Here are 15 crystals that contain lutetium with their effective hole mass, minimum direct gap and formation energy. Every value comes from an r2SCAN calculation in the unnamed code.

<table>
<tr><th>crystal</th><th>structure</th><th>hole mass (mₑ)</th><th>minimum direct gap (eV)</th><th>formation energy (eV/atom)</th></tr>
<tr><td>Lu3YNi4Sb4</td><td>P-43m</td><td>0.21</td><td>0.3</td><td>−0.97</td></tr>
<tr><td>Lu2GeTe</td><td>I-42d</td><td>0.62</td><td>0.7</td><td>−0.72</td></tr>
<tr><td>Lu2YAlN4</td><td>R3m</td><td>0.39</td><td>1.5</td><td>−1.74</td></tr>
<tr><td>LuCuSeS</td><td>I4_1md</td><td>0.73</td><td>1.9</td><td>−1.33</td></tr>
<tr><td>LuInO3</td><td>R-3c</td><td>0.84</td><td>1.9</td><td>−2.67</td></tr>
<tr><td>LuAgSeS</td><td>I4_1md</td><td>0.53</td><td>2.3</td><td>−1.42</td></tr>
<tr><td>LaLu2BiO6</td><td>P-3m1</td><td>1.62</td><td>2.3</td><td>−3.09</td></tr>
<tr><td>KCaLuH6</td><td>P-6m2</td><td>0.81</td><td>2.5</td><td>−0.45</td></tr>
<tr><td>KLuMgH6</td><td>P3m1</td><td>0.40</td><td>2.7</td><td>−0.27</td></tr>
<tr><td>LuScV2O8</td><td>I-4m2</td><td>5.31</td><td>3.1</td><td>−3.19</td></tr>
<tr><td>NaLuTi2O6</td><td>Amm2</td><td>1.49</td><td>3.3</td><td>−3.22</td></tr>
<tr><td>LuYO3</td><td>R-3c</td><td>0.93</td><td>3.7</td><td>−3.69</td></tr>
<tr><td>La2LuAl3O9</td><td>P-3m1</td><td>0.86</td><td>4.1</td><td>−3.54</td></tr>
<tr><td>Lu2O3</td><td>R-3c</td><td>1.46</td><td>4.6</td><td>−3.83</td></tr>
<tr><td>LuAlO3</td><td>R32</td><td>1.65</td><td>5.0</td><td>−3.41</td></tr>
</table>

The formation energy spans from Lu2O3, at −3.83 eV/atom, to KLuMgH6, at −0.27 eV/atom. As the minimum direct gap goes up, the formation energy mostly goes down.

KLuMgH6 breaks this: its minimum direct gap is larger than that of Lu2YAlN4, 2.7 eV against 1.5 eV, yet its formation energy is higher, −0.27 eV/atom against −1.74 eV/atom. The 8 crystals that contain oxygen have a mean formation energy of −3.33 eV/atom. For the others it is −0.99 eV/atom.